### Calculated defect formation energy and maximum shift of a host atom of point defects in crystals that contain carbon

For each of 16 point defects in crystals that contain carbon, the defect formation energy and maximum shift of a host atom given in the table were obtained from MACE-MPA-0 calculations carried out with MACE.

| crystal | crystal structure | defect | defect formation energy (eV) | max. shift of a host atom (Å) |
|---|---|---|---|---|
| Ti3Ta3Si2C4 | P3m1 | C vacancy (site 3 of 4), cell of 47 atoms | 2.22 | 0.138 |
| TiAlWC | R3m | C vacancy, cell of 27 atoms | 2.08 | 0.079 |
| ZrTa3C4 | P2_1/m | C vacancy (next to 3 Ta and 3 Zr), cell of 31 atoms | 0.87 | 0.070 |
| NbGaC2 | P6_3mc | Ga-on-Nb antisite, cell of 32 atoms | 1.86 | 0.057 |
| Ta2Nb2C3 | R3m | C vacancy (site 3 of 3), cell of 27 atoms | 0.47 | 0.111 |
| Mo3PC2 | R32 | Mo vacancy, cell of 23 atoms | 2.73 | 0.311 |
| Ti4GaBiC2 | P-6m2 | Ga-on-C antisite, cell of 32 atoms | 3.37 | 0.286 |
| WSiC2 | P6_3mc | Si interstitial, cell of 33 atoms | 1.77 | 1.877 |
| TaNbSi2C4 | P3m1 | Ta interstitial, cell of 33 atoms | 2.30 | 1.716 |
| ScAl3C3 | P6_3/mmc | H interstitial, cell of 57 atoms | 0.47 | 0.307 |
| Hf3W3C5 | Cm | W-on-Hf antisite (site 2 of 2), cell of 33 atoms | 2.23 | 0.046 |
| Si3C | R-3m | Si vacancy (next to 3 C), cell of 31 atoms | 3.28 | 0.216 |
| Al4C3 | R-3m | Al interstitial, +1.5% biaxial strain in the (0001) plane, cell of 50 atoms | 1.68 | 0.230 |
| Cs2LiIrC6N6 | Fm-3m | Cs vacancy, cell of 31 atoms | 3.55 | 0.040 |
| V2Si3C5 | P3m1 | C-on-Si antisite (site 2 of 3), cell of 40 atoms | 3.96 | 0.363 |
| HgSnCO | R3m | C vacancy, cell of 63 atoms | -1.29 | 0.271 |

With a maximum shift of a host atom of 1.877 Å, the Si interstitial in WSiC2 stands at the top of the set. The Cs vacancy in Cs2LiIrC6N6 stands at the bottom, with 0.040 Å. Within this set, the defect formation energy offers no reliable guide to the maximum shift of a host atom. Of the crystals in the table, 5 contain silicon. Their maximum shift of a host atom averages 0.862 Å, against 0.164 Å for the others.